**Table of volume per atom and band gap for crystals that contain selenium**

Using VASP 6.6.1 and r2SCAN, we calculated the volume per atom and band gap for 7 crystals that contain selenium, and the table shows the results.

```
crystal       structure  volume per atom (Å³)  band gap (eV)
VBiSe4             Cmcm                31.225          0.298
MgAg2GeSe4         Aem2                26.157          0.000
MgZn5TeSe3S2         Pm                23.105          1.368
Sc2SeC              R3m                21.339          1.012
TaCdSe2           P-6m2                23.389          0.000
Cd5Te2Se2S         Imm2                30.570          0.928
CuRh2Se4         spinel                19.557          0.000
```

Sorting the crystals by volume per atom does not bring any clear order to their band gaps. Take MgZn5TeSe3S2 and TaCdSe2. Their volumes per atom are almost equal, at 23.105 Å³ and 23.389 Å³, while their band gaps, at 1.368 eV and 0.000 eV, are clearly different.